The band gaps in this table were calculated for 18 crystals that contain hafnium with PBE. The calculations were run in GPAW 26.7.0. Before these calculations, the structures were relaxed with r2SCAN. The mean atomic mass is not a result of the calculations but follows directly from the formula.

| crystal | structure | band gap (eV) | mean atomic mass (u) |
|---|---|---|---|
| HfW | CsCl type | 0.00 | 181.17 |
| HfSi2 | P6/mmm | 0.00 | 78.22 |
| HfTi2W3N6 | P3m1 | 0.00 | 75.82 |
| HfSn3Se8 | Pm-3m | 0.00 | 97.20 |
| ZrHfMo2N4 | Pmm2 | 0.00 | 64.71 |
| ZrHfTi2Se8 | C222 | 0.00 | 83.10 |
| Zr3HfS8 | C222 | 0.28 | 59.05 |
| Zr3HfS8 | Amm2 | 0.85 | 59.05 |
| ZrHfSn2O6 | P4mm | 1.35 | 60.31 |
| ZrHfGe2O6 | P4mm | 1.46 | 51.10 |
| HfTiO4 | P2_1 | 2.53 | 48.39 |
| HfSnO4 | C2/m | 2.72 | 60.20 |
| Sr2HfTiO6 | C2/m | 2.72 | 49.76 |
| Hf4SiGeSn2O16 | P-4m2 | 3.31 | 54.50 |
| KScHf2O6 | Amm2 | 3.45 | 53.70 |
| ZrHfO4 | P2_1 | 3.59 | 55.62 |
| KScHf2O6 | Pmm2 | 3.73 | 53.70 |
| ZrHfO4 | Pmn2_1 | 3.78 | 55.62 |

Among the 10 crystals that contain oxygen, the band gap averages 2.86 eV, while the others average 0.14 eV. The band gap and the mean atomic mass tend to move in opposite directions: a larger band gap usually comes with a lower mean atomic mass. ZrHfO4 (Pmn2_1) goes against this trend. Its band gap is larger than that of HfTiO4, 3.78 eV against 2.53 eV. Yet its mean atomic mass is higher, 55.62 u against 48.39 u.